Calculated maximum zone-centre phonon frequency without LO shift and elastic constant C44 for crystals that contain hydrogen

The maximum zone-centre phonon frequency without LO shift and elastic constant C44 of 9 crystals that contain hydrogen were calculated with PET-MAD-S 1.6 in UPET 0.3.1 and are gathered in the table that follows.

| crystal | structure | max. phonon at Γ, no LO shift (cm⁻¹) | C44 (GPa) |
|---|---|---|---|
| InH2F | P4/mmm | 1668.8 | 9 |
| CsNaGeH6 | F-43m | 1721.3 | 7 |
| Na3SiH7 | P4/mbm | 1910.0 | 14 |
| Ba2HF3 | R3m | 815.4 | 25 |
| Mg3BiH3 | Pm-3m | 615.8 | 17 |
| LuH2 | fluorite | 1244.6 | 96 |
| LaH2F | P4/mmm | 1057.3 | 3 |
| Cs3HBr2 | P-6m2 | 524.3 | 4 |
| ScH2F | P4/mmm | 1396.0 | 16 |

At 1910.0 cm⁻¹, the maximum zone-centre phonon frequency without LO shift of Na3SiH7 is the highest listed, whereas that of Cs3HBr2, at 524.3 cm⁻¹, is the lowest. Whatever the elastic constant C44, the maximum zone-centre phonon frequency without LO shift varies without any evident dependence on it in this set.